Table of transverse speed of sound, minimum direct gap, lattice parameter a and shear modulus for crystals of space group P-43m

The table lists the calculated transverse speed of sound, minimum direct gap, lattice parameter a and shear modulus of 7 crystals of space group P-43m, obtained with LDA in SIESTA 5.4.2.

| crystal | transverse speed of sound (km/s) | minimum direct gap (eV) | a (Å) | shear modulus (GPa) |
|---|---|---|---|---|
| Mg3CdTe4 | 1.721 | 1.9 | 6.413 | 12.98 |
| ZnCd3Te4 | 1.620 | 0.8 | 6.289 | 15.65 |
| Tl4SnS4 | 0.971 | 1.0 | 6.279 | 6.73 |
| Zr4CoIr3Sb4 | 2.773 | 1.3 | 6.195 | 79.91 |
| ZnCd3Se4 | 1.751 | 0.7 | 5.930 | 17.55 |
| TaAu3S4 | 1.560 | 1.4 | 5.825 | 18.41 |
| ZnCd3S4 | 2.085 | 1.4 | 5.628 | 21.10 |

In most cases the transverse speed of sound is higher where the shear modulus is higher. Although the shear modulus of TaAu3S4 is higher than that of Mg3CdTe4 (18.41 GPa against 12.98 GPa), its transverse speed of sound is lower (1.560 km/s against 1.721 km/s).